The table lists the densities of states near the Fermi level of 8 crystals of the WC type, which I calculated with r2SCAN in GPAW. The crystal structures had been relaxed with PBE before these calculations. Unlike the other columns, the mean atomic mass follows directly from the formula.

\begin{tabular}{lrr}
\hline
crystal & mean atomic mass (u) & DOS within 0.2 eV of the Fermi level (states/eV per atom) \\
\hline
AlCu & 45.3 & 0.22 \\
InCd & 113.6 & 0.43 \\
CoAg & 83.4 & 0.50 \\
HfN & 96.2 & 0.79 \\
AlSn & 72.8 & 0.37 \\
TaP & 106.0 & 0.14 \\
MgCd & 68.4 & 0.29 \\
SnTe & 123.2 & 0.36 \\
\hline
\end{tabular}

The density of states near the Fermi level and the mean atomic mass do not appear to be related in any clear way here.